Calculated density and volume per atom of crystals with the rock-salt structure that contain cobalt

For 8 crystals with the rock-salt structure that contain cobalt, the density and volume per atom were determined by calculation. The method was PBE and the code was the unnamed code. Values of the mean atomic mass are derived from the formula rather than from the calculations.

```
crystal  density (g/cm³)  volume per atom (Å³)  mean atomic mass (u)
CoH                  7.8                   6.4                    30
CoC                  7.4                   8.0                    35
CoO                  6.5                   9.7                    37
AlCo                 5.2                  13.7                    43
CoSi                 5.7                  12.7                    44
GaCo                 7.7                  13.8                    64
CoW                 13.9                  14.5                   121
CoBi                11.3                  19.7                   134
```

The largest volume per atom in the table belongs to CoBi (19.7 Å³), and the smallest to CoH (6.4 Å³). In broad terms, the volume per atom tends to be larger where the mean atomic mass is higher. One exception is CoSi relative to AlCo. The mean atomic mass is 44 u for CoSi and 43 u for AlCo, but the volume per atom of CoSi, 12.7 Å³, is smaller than the 13.7 Å³ of AlCo.